Table of maximum zone-centre phonon frequency without LO shift, mean nearest-neighbour distance and elastic constant C33 for crystals of three elements

We have now calculated the maximum zone-centre phonon frequency without LO shift, mean nearest-neighbour distance and elastic constant C33 for 12 crystals of three elements, using PET-OMat-S in UPET 0.3.1, and the results are collected in the table.

```
crystal   structure  max. phonon at Γ, no LO shift (cm⁻¹)  mean nearest-neighbour distance (Å)  C33 (GPa)
MoSi3C4        P3m1                                840.37                                1.909        457
VFeGe         P-62m                                318.56                                2.438        212
Ta3AlRu2     P4/mmm                                285.38                                2.760        234
InNi2Sb      P4/mmm                                165.62                                2.767        125
WSeO2        P4/mmm                                632.95                                2.073        297
YGa2Pt2      I4/mmm                                267.06                                2.635        192
Y5P2N3         R-3m                                470.46                                2.557        233
Al2PN          R-3m                                473.42                                2.231        291
NdMo6Te8        R-3                                276.36                                2.756        161
Mg3Te2Se      P-3m1                                281.40                                2.894         94
CuAg2Rh      P4/mmm                                199.63                                2.743        143
TiAlO3          R3c                                642.43                                1.916        277
```

As a rough rule here, the higher the maximum zone-centre phonon frequency without LO shift, the higher the elastic constant C33. A case that breaks the pattern is Mg3Te2Se next to YGa2Pt2. Its maximum zone-centre phonon frequency without LO shift is higher, 281.40 cm⁻¹ compared with 267.06 cm⁻¹, and still its elastic constant C33 is lower, 94 GPa compared with 192 GPa.